Calculated band gaps for a set of crystals that contain oxygen

The band gaps of 10 crystals that contain oxygen were determined by PBE0@PBE calculations in GPAW 26.7.0 and are presented below. The geometries used here were obtained from an earlier relaxation with PBE. The mean atomic mass listed in the table is derived from the composition rather than from the calculations.

| crystal | structure | band gap (eV) | mean atomic mass (u) |
|---|---|---|---|
| NaLi2C3N3O3 | Cm | 6.8 | 14 |
| GeSiO3 | cubic perovskite | 4.3 | 30 |
| CdP2O6 | C2/c | 6.5 | 30 |
| Zr3GeO8 | Immm | 4.6 | 40 |
| Zr3GeO8 | I-42m | 6.8 | 40 |
| LaAlO3 | I4/mcm | 5.9 | 43 |
| LaAlO3 | R-3c | 6.7 | 43 |
| GeSn3O8 | C2/m | 3.0 | 46 |
| GeSnO3 | cubic perovskite | 3.9 | 48 |
| ZnIn4CdO8 | F-43m | 3.1 | 55 |

In general, the band gap is smaller where the mean atomic mass is higher, although the relation is not strict. A counterexample is given by LaAlO3 (R-3c) and GeSiO3. With a mean atomic mass of 43 u, LaAlO3 (R-3c) exceeds GeSiO3 (30 u) in this respect, but its band gap, 6.7 eV, is larger than the 4.3 eV found for GeSiO3.